# Band gaps results for crystals that contain gallium

Calculations with revPBE+D3(BJ) in CP2K were carried out for 10 crystals that contain gallium. The table lists the resulting band gaps. Before these calculations, all structures were relaxed with PBEsol. No calculation was needed for the mean atomic mass, which followed from the formula.

| crystal | structure | band gap (eV) | mean atomic mass (u) |
|---|---|---|---|
| Al2Ga2In2SbAs5 | C2 | 0.4 | 76.62 |
| Al6Ga | C2/m | 0.0 | 33.09 |
| AlGaInAs3 | Imm2 | 0.5 | 72.72 |
| La2AlGaO6 | I4/m | 3.5 | 47.05 |
| Ga3In5 | Pmmm | 0.0 | 97.91 |
| NaAlGa | P4/nmm | 0.0 | 39.90 |
| GaAgSe2 | I-42d | 0.3 | 83.88 |
| Ga6PN5 | P31m | 1.4 | 43.28 |
| Ga3P2N | Cmc2_1 | 1.7 | 47.52 |
| GaAgO2 | P6_3/mmc | 0.7 | 52.40 |

The band gap and the mean atomic mass appeared unrelated for this set.